Calculated bulk modulus, density and mean nearest-neighbour distance of crystals that contain ruthenium

This table covers 11 crystals that contain ruthenium. For each one it gives the bulk modulus, density and mean nearest-neighbour distance. We calculated these with MACE-MPA-0, using MACE.

| crystal | bulk modulus (GPa) | density (g/cm³) | mean nearest-neighbour distance (Å) |
|---|---|---|---|
| AlPtRu (Cmcm) | 225.79 | 12.469 | 2.632 |
| CoPtRu2Si4 (Pm) | 189.13 | 8.608 | 2.375 |
| Ir3RuSi8 (Cmmm) | 183.21 | 7.995 | 2.460 |
| Zr2Ni2PtRuSi4 (C222) | 184.00 | 7.950 | 2.444 |
| TaRu3O8 (Cmmm) | 211.06 | 7.550 | 1.989 |
| Ni2Ru2Si3Ge (Pm) | 161.04 | 7.404 | 2.386 |
| CoIr2RuSi8 (P4mm) | 166.15 | 7.166 | 2.408 |
| LaEuAl6Ru4 (P6/mmm) | 111.21 | 6.599 | 2.661 |
| Al9AgIrRu (P4mm) | 127.65 | 5.974 | 2.676 |
| V3Co2RuSi3 (Imm2) | 137.34 | 5.845 | 2.359 |
| Co2NiRu2Si10 (Cm) | 167.53 | 5.291 | 2.343 |

In most cases, a higher density goes with a higher bulk modulus. There may be exceptions. LaEuAl6Ru4 does not fit the trend when compared with Co2NiRu2Si10. It has the higher density of the two (6.599 g/cm³ and 5.291 g/cm³). However, its bulk modulus is lower (111.21 GPa and 167.53 GPa). Compare TaRu3O8 and Ni2Ru2Si3Ge. Their density is nearly equal, at 7.550 g/cm³ and 7.404 g/cm³. Their bulk modulus differs clearly, at 211.06 GPa and 161.04 GPa. We cannot tell from these calculations whether every crystal here can be made. Some are only on paper.